Here we collect calculated density, formation energy and volume per atom for 6 crystals of space group Cmmm. The calculations used PET-OMAD-S and were run in UPET. No calculation was needed for the mean atomic mass, since it follows from the formula.

```
crystal,density (g/cm³),formation energy (eV/atom),volume per atom (Å³),mean atomic mass (u)
Ta5Nb,15.64,0.0010,17.7,166.3
VW3,16.59,-0.0413,15.1,150.6
TiTa2NbRu4,12.44,-0.3843,15.1,113.4
AlW,11.63,0.0323,15.1,105.4
NbWSi4,7.76,-0.5044,13.9,64.8
Al2Cu,4.61,-0.0706,14.1,39.2
```

- The mean atomic mass and the density tend to go together in this table: a higher mean atomic mass usually comes with a higher density.
- Ta5Nb and VW3 go against this trend. Ta5Nb has the higher mean atomic mass of the two (166.3 u against 150.6 u), yet its density (15.64 g/cm³) is lower than that of VW3 (16.59 g/cm³).
- Even though its atoms are heavier, Ta5Nb ends up less dense than VW3. The reason is that each atom in Ta5Nb takes up more room, 17.7 Å³ compared with 15.1 Å³.
- VW3 has the highest density in the table (16.59 g/cm³), and Al2Cu the lowest (4.61 g/cm³).